**A look at the energy above the bulk, maximum atomic spin moment and mean nearest-neighbour distance of single layers that contain chlorine**

Using VASP 6.6.1 and rev-vdW-DF2, I worked out the energy above the bulk, maximum atomic spin moment and mean nearest-neighbour distance of 7 single layers that contain chlorine. The results are gathered in the table.

| crystal | energy above the bulk (J/m²) | max. spin moment of an atom (μB) | mean nearest-neighbour distance (Å) |
|---|---|---|---|
| Ni2BrCl3 | 0.23 | 1.43 | 2.41 |
| Cr3InCl4O4 | 0.21 | 2.85 | 2.12 |
| NiCl2 | 0.24 | 1.42 | 2.38 |
| Ag2ReCl6 | 0.25 | 2.29 | 2.44 |
| Fe2AsCl | 0.36 | 2.29 | 2.42 |
| CuCl2 | 0.21 | 0.47 | 2.29 |
| VCrCl6 | 0.22 | 2.87 | 2.35 |

Crystals with a higher energy above the bulk mostly turn out to have a larger mean nearest-neighbour distance as well. NiCl2 and Ni2BrCl3 break the pattern. With 0.24 J/m², NiCl2 has the higher energy above the bulk (against 0.23 J/m² for Ni2BrCl3), while its mean nearest-neighbour distance of 2.38 Å is smaller than the 2.41 Å of Ni2BrCl3.